# Data on crystals that contain antimony: volume per atom and density

The table lists the volume per atom and density of 7 crystals that contain antimony, calculated with PBEsol in the unnamed code. The mean atomic mass is not a calculated result but follows from the formula.

| crystal | structure | mean atomic mass (u) | volume per atom (Å³) | density (g/cm³) |
|---|---|---|---|---|
| Na2AgSbF6 | I4/m | 39 | 16.67 | 3.9 |
| PtSb | P-3m1 | 158 | 20.62 | 12.8 |
| SbH2 | fluorite | 41 | 11.74 | 5.8 |
| InSb3 | Fm-3m | 120 | 25.82 | 7.7 |
| GaSb2 | I4/mcm | 104 | 24.28 | 7.1 |
| NdSb | rock salt | 133 | 31.31 | 7.1 |
| Mn2Sb | P4/nmm | 77 | 15.36 | 8.3 |

- Crystals with a higher mean atomic mass mostly have a larger volume per atom as well.
- The tendency does not hold for PtSb and InSb3. Although the mean atomic mass of PtSb, 158 u, is higher than that of InSb3, 120 u, its volume per atom of 20.62 Å³ is smaller than the 25.82 Å³ of InSb3.
- NdSb has the largest volume per atom, 31.31 Å³, while SbH2 has the smallest, 11.74 Å³.